### Change in volume per atom and distance to the site's neighbours across point defects in crystals that contain zinc, as calculated

The table below lists the change in volume per atom and distance to the site's neighbours of 18 point defects in crystals that contain zinc, all calculated with PBEsol in VASP.

```
crystal	crystal structure	defect	change in volume (%)	mean distance to neighbours (Å)
ZnSiO3	Imm2	N-doped, cell of 30 atoms	0.578	1.7990
Zn2In2CdO6	R3m	25% Ga	-0.304	1.9634
Zn3CdO4	Amm2	16.7% Cu	-0.349	1.9996
MgZn2O3	Imm2	10% Mn	0.514	2.0197
MgZn5O6	P3m1	In-doped, cell of 36 atoms	2.291	2.0997
MgZnO2	R-3m	Li-doped, cell of 32 atoms	-1.139	2.1458
ZnCuO2	P3m1	11.1% Bi	3.577	2.2266
Mg3ZnO4	Cmmm	16.7% Sb, −1% biaxial strain in the (001) plane	9.586	2.3185
Zn2Sn3O8	P6_3mc	Bi-doped, cell of 26 atoms	11.586	2.4128
Zn6Te5Se	P3m1	6.67% Sb	-0.267	2.5666
Zn3Hg2Te3S2	R3m	Al-doped, cell of 30 atoms	1.121	2.6311
ZnCd3Se4	P-43m	In-doped, cell of 32 atoms	2.597	2.6492
Li4ZnAg2Ge	R3m	Ga-doped, cell of 32 atoms	0.075	2.6803
ZnGeSb2	I-42d	Cd-doped, cell of 32 atoms	1.261	2.7449
ZnIr2B2	I4/mmm	Mg-doped, cell of 25 atoms	0.787	2.7556
Zn8Ag5	I-43m	Mg-doped, cell of 26 atoms	1.077	2.8486
ZnCdPt2	P4/mmm	In-doped, cell of 32 atoms	0.171	2.8800
Rb2ZnNiCl6	P-3m1	Cs-doped, cell of 30 atoms	1.101	3.5785
```

At the top stands Bi-doped Zn2Sn3O8, whose change in volume per atom of 11.586 % is the largest in the table. At the other end lies Li-doped MgZnO2, at −1.139 %. As far as this table goes, distance to the site's neighbours and change in volume per atom appear unrelated.